We use SevenNet with SevenNet-l3i5 to calculate the minimum optical phonon frequency, formation energy and maximum zone-centre phonon frequency without LO shift of 15 crystals of space group P4/mmm. The table shows the results. The column for mean atomic mass needs no calculation, since the formula alone determines it.

```
crystal     min. optical phonon at Γ (cm⁻¹)  formation energy (eV/atom)  mean atomic mass (u)  max. phonon at Γ, no LO shift (cm⁻¹)
YTiAl2O6                            −322.82                      −2.718                 28.67                                833.67
Mg2ScTaO6                           −244.45                      −2.496                 37.05                                817.97
SrZrTi2O6                           −249.98                      −2.774                 37.06                                779.90
LuAl2InO6                           −343.07                      −2.494                 43.97                                842.58
Sr3HfTi2O9                          −196.67                      −3.204                 45.41                                739.00
Sc2ZnSi                              103.15                      −0.566                 45.84                                255.34
TiAlCo2                              148.32                      −0.597                 48.18                                293.80
Ti2SnPbO6                           −198.75                      −2.233                 51.76                                678.68
Ba2ZrRuO6                             80.24                      −2.461                 56.29                                677.92
CoWSi4                               153.09                      −0.282                 59.19                                396.29
Ba2LaAg3O6                          −100.74                      −1.597                 69.43                                614.41
ZrNb2Pb3O9                           −93.12                      −2.071                 69.51                                567.12
BaSn2PbS6                            −95.06                      −0.559                 77.43                                302.03
La2In8Co                              32.52                      −0.380                114.12                                154.73
TaIn6Mo                              −47.54                       0.306                120.73                                147.80
```

At 153.09 cm⁻¹, the minimum optical phonon frequency of CoWSi4 is the highest minimum optical phonon frequency in the table. The lowest minimum optical phonon frequency belongs to LuAl2InO6, with −343.07 cm⁻¹. Crystals with a higher maximum zone-centre phonon frequency without LO shift tend to have a lower minimum optical phonon frequency.

The trend breaks for CoWSi4 and TaIn6Mo. Although the maximum zone-centre phonon frequency without LO shift of CoWSi4 is higher (396.29 cm⁻¹, compared with 147.80 cm⁻¹ for TaIn6Mo), the minimum optical phonon frequency of CoWSi4 is higher (153.09 cm⁻¹, compared with −47.54 cm⁻¹). Taking the 3 crystals that contain cobalt as one group, we obtain a mean minimum optical phonon frequency of 111.31 cm⁻¹. The other crystals give −142.40 cm⁻¹. With a maximum zone-centre phonon frequency without LO shift of 678.68 cm⁻¹ for Ti2SnPbO6 and 677.92 cm⁻¹ for Ba2ZrRuO6, the two crystals are almost equal in this respect, yet the minimum optical phonon frequency is −198.75 cm⁻¹ for Ti2SnPbO6 and 80.24 cm⁻¹ for Ba2ZrRuO6.

A minus sign in front of a phonon frequency in this table marks an imaginary frequency, and this means the structure is not stable in this form. Some of these crystals exist only on paper, and calculations like these do not reveal whether all of them can be made.